Maximum atomic spin moment and density of states near the Fermi level for point defects in crystals that contain germanium: calculated values

The table below gives the maximum atomic spin moment and density of states near the Fermi level of 12 point defects in crystals that contain germanium, as calculated with r2SCAN in the unnamed plane-wave code. Before these calculations, the structures were relaxed with PBE.

| crystal | crystal structure | defect | max. spin moment of an atom (μB) | DOS within 0.4 eV of the Fermi level (states/eV per atom) |
|---|---|---|---|---|
| Pd4Pt2Si2Ge | Amm2 | Fe-doped, cell of 36 atoms | 2.268 | 0.237 |
| CoNiSi3Ge | R3m | Mn-doped, cell of 24 atoms | 1.747 | 0.304 |
| FeCu2GeS4 | I-42m | Ge vacancy, cell of 31 atoms | 3.274 | 0.320 |
| GeFe2O4 | spinel | Ga-doped, cell of 28 atoms | 3.527 | 0.344 |
| Ni2SiGe | Pmc2_1 | 25% Co | 1.984 | 0.346 |
| Co3RuSi3Ge | R3 | Fe-doped, cell of 32 atoms | 1.157 | 0.385 |
| CoNiGe2 | Pmc2_1 | 12.5% Fe, +2% biaxial strain in the (100) plane | 1.729 | 0.389 |
| NiPd2IrGe2 | P2_1/m | Ni-on-Ge antisite (next to 3 Ir, 1 Ni and 5 Pd), cell of 24 atoms | 0.986 | 0.497 |
| Fe3Ge | Cu3Au type | Fe vacancy, cell of 31 atoms | 2.734 | 0.538 |
| FeGe | P6/mmm | C interstitial, cell of 37 atoms | 2.390 | 0.561 |
| TiCoGe | P-62m | B interstitial, cell of 28 atoms | 1.133 | 0.603 |
| ScFeGe | P-62m | Ge vacancy (next to 3 Fe and 6 Sc), cell of 26 atoms | 2.829 | 0.645 |

No clear tendency is found when the maximum atomic spin moment is compared with the density of states near the Fermi level in this set. Averaged over the 4 crystals that contain silicon, the density of states near the Fermi level comes to 0.318 states/eV per atom. The other crystals give a mean of 0.487 states/eV per atom. The density of states near the Fermi level ranges from 0.237 states/eV per atom for Fe-doped Pd4Pt2Si2Ge to 0.645 states/eV per atom for the Ge vacancy in ScFeGe. Similar values of density of states near the Fermi level, 0.344 states/eV per atom for Ga-doped GeFe2O4 and 0.346 states/eV per atom for Ni2SiGe with 25% Co, go here with clearly different maximum atomic spin moments: 3.527 μB and 1.984 μB.